**Calculated maximum atomic spin moment and gap between filled and empty levels of hydrogen interstitials**

Below are the maximum atomic spin moment and gap between filled and empty levels of 8 hydrogen interstitials. All values come from calculations with r2SCAN in VASP.

```
crystal  crystal structure                            defect  max. spin moment of an atom (μB)  gap between filled and empty levels (eV)
Rb2MnS2               Ibam  H interstitial, cell of 31 atoms                             4.356                                      1.48
MnS                   R-3m  H interstitial, cell of 29 atoms                             4.351                                      1.41
MgNiO3                 R-3  H interstitial, cell of 41 atoms                             0.850                                      0.97
WO3              ReO3 type  H interstitial, cell of 33 atoms                             0.384                                      0.52
MgO              rock salt  H interstitial, cell of 33 atoms                             0.306                                      1.91
NaHS                P2_1/m  H interstitial, cell of 37 atoms                             0.298                                      0.85
ThCl4             I4_1/amd  H interstitial, cell of 31 atoms                             0.258                                      0.12
ScAlO3                 R3c  H interstitial, cell of 71 atoms                             0.124                                      0.00
```

Of the crystals in the table, the H interstitial in MgO has the largest gap between filled and empty levels (1.91 eV) and the H interstitial in ScAlO3 has the smallest gap between filled and empty levels (0.00 eV). As a tendency, a larger gap between filled and empty levels goes with a larger maximum atomic spin moment. A few crystals may depart from it. An exception can be seen in the H interstitial in MgO and the H interstitial in MnS. With a gap between filled and empty levels of 1.91 eV against 1.41 eV, the H interstitial in MgO has the larger gap between filled and empty levels, and still its maximum atomic spin moment is smaller: 0.306 μB against 4.351 μB for the H interstitial in MnS.